### Computed band gap and density of crystals that contain zinc

8 crystals that contain zinc, each with its band gap and density. The numbers come from my PBE+D3(BJ) calculations in VASP 6.6.1. PBE+D3(BJ) tends to give band gaps below the measured values.

```
crystal            band gap (eV)  density (g/cm³)
CaZnSn2O4 (P4mm)           1.556              5.6
MgZnO2 (P-4m2)             1.962              4.2
Zn2HgSbP (P4mm)            0.000              6.9
ZnSe2 (CdI2 type)          0.000              6.3
Zn2IN (P3m1)               0.220              5.8
ZnO (Pm-3n)                1.045              4.5
MgZnH4O4 (C2/m)            3.028              3.3
Zn2SbBr (P3m1)             0.000              4.8
```

Crystals with a larger band gap mostly have a lower density. Compare Zn2IN and Zn2SbBr. The band gap of Zn2IN is larger (0.220 eV against 0.000 eV), but its density, 5.8 g/cm³, is higher than that of Zn2SbBr, 4.8 g/cm³. Mean density: 4.4 g/cm³ for the 4 crystals that contain oxygen, 6.0 g/cm³ for the rest.